# Effective hole mass and minimum direct gap of crystals of space group R-3

I run PBEsol calculations in VASP for 11 crystals of space group R-3, and the table shows the resulting effective hole mass and minimum direct gap. I relaxed the crystal structures beforehand with PBE, a different method from the one behind these values.

```
crystal,hole mass (mₑ),minimum direct gap (eV)
Lu4Ti3O12,0.874,2.61
La2ZrPbO6,0.909,2.68
La2HfPbO6,0.941,2.68
Sc4Ti3O12,0.964,2.60
TaAg2AsO6,1.842,1.35
Li2TaNbO6,1.843,2.89
ScInO3,1.849,3.16
Li2NbVO6,1.964,1.44
La2SnPbO6,1.978,2.91
Na2TaAsO6,2.173,2.44
Y6MoO12,2.293,2.39
```

Here the effective hole mass and the minimum direct gap seem unrelated, at least in any way the table makes clear. Of all the crystals here, ScInO3 comes out with the largest minimum direct gap (3.16 eV), while TaAg2AsO6 has the smallest (1.35 eV).